Calculations with PBE+D3(BJ) in GPAW gave the layer spacing, interlayer binding energy, mean nearest-neighbour distance and minimum direct gap shown below for 10 sheets that contain selenium.

| crystal | form | layer spacing (Å) | binding energy of the two layers (J/m²) | mean nearest-neighbour distance (Å) | minimum direct gap (eV) |
|---|---|---|---|---|---|
| PtSeS | parallel, S over Se | 6.0706 | 0.285 | 2.4438 | 0.99 |
| PtSe2 | parallel, Se over Se | 6.1728 | 0.295 | 2.5166 | 0.99 |
| WSeS | turned 180°, Se over W | 6.2463 | 0.552 | 2.4536 | 1.20 |
| MoSe2 | parallel, Se over Mo | 6.3545 | 0.536 | 2.5274 | 1.47 |
| WSe2 | turned 180°, Se over a hollow | 6.4974 | 0.507 | 2.5354 | 1.66 |
| WTeSe | parallel, Se over a hollow | 6.6798 | 0.568 | 2.6032 | 0.86 |
| In2SeS | parallel, S over a hollow | 8.2054 | 0.293 | 2.5932 | 1.26 |
| InSe | turned 180°, Se over In | 8.3910 | 0.293 | 2.6555 | 1.18 |
| Bi2Se3 | parallel, Se over a deeper Se | 9.5330 | 0.395 | 2.9004 | 0.52 |
| Sb2Te2Se | turned 180°, Se over Sb | 9.9509 | 0.426 | 2.9444 | 0.45 |

The interlayer binding energy ranges from 0.285 J/m² for PtSeS to 0.568 J/m² for WTeSe. No clear relation between the interlayer binding energy and the minimum direct gap is apparent in these data. The 3 crystals that contain tungsten have a mean interlayer binding energy of 0.542 J/m². The others average 0.360 J/m².